# Distance to the site's neighbours and density of states near the Fermi level of point defects in crystals that contain magnesium

For 6 point defects in crystals that contain magnesium, the distance to the site's neighbours and density of states near the Fermi level given below were calculated with PBEsol, using VASP 6.6.1.

```
crystal	crystal structure	defect	mean distance to neighbours (Å)	DOS within 0.4 eV of the Fermi level (states/eV per atom)
MgAuSb	I-4m2	12.5% Sn, −2% biaxial strain in the (001) plane	2.75	0.14
MgCoO2	R-3m	25% Bi	2.32	0.34
MgCuSi	P-62m	16.7% Mn	2.87	0.36
MgTl	CsCl type	25% Sn	3.13	0.42
CaMg3	Fm-3m	Zn-doped, cell of 32 atoms	3.10	0.52
CaMg2	P6_3/mmc	La-doped, cell of 36 atoms	3.64	0.70
```

In general, the density of states near the Fermi level is higher where the distance to the site's neighbours is larger. MgAuSb with 12.5% Sn departs from this tendency: its distance to the site's neighbours is larger than that of MgCoO2 with 25% Bi (2.75 Å against 2.32 Å), yet its density of states near the Fermi level is lower (0.14 states/eV per atom against 0.34 states/eV per atom).